**Computed formation energy and volume per atom for crystals of space group Pmm2 that contain selenium**

This table collects calculated formation energy and volume per atom for 10 crystals of space group Pmm2 that contain selenium, obtained with PET-OMat-S in UPET 0.3.1.

```
crystal     formation energy (eV/atom)  volume per atom (Å³)
Cu3TeSe                        −0.0716                  18.3
Hg4SeS3                        −0.1382                  27.9
Sn4Te2SeS                      −0.3417                  29.8
CdHgTeSe                       −0.3462                  33.5
SnPbSeS                        −0.4816                  28.2
BeCd2HgSe4                     −0.5123                  26.4
Pb2SeS                         −0.5479                  28.8
Cd4TeSe3                       −0.5763                  31.4
Zn3HgSe2S2                     −0.5947                  23.4
MgCdSeS                        −0.9777                  26.4
```

CdHgTeSe has the largest volume per atom in the set, 33.5 Å³, while Cu3TeSe has the smallest volume per atom, 18.3 Å³. In this set, the volume per atom does not follow the formation energy in any clear way.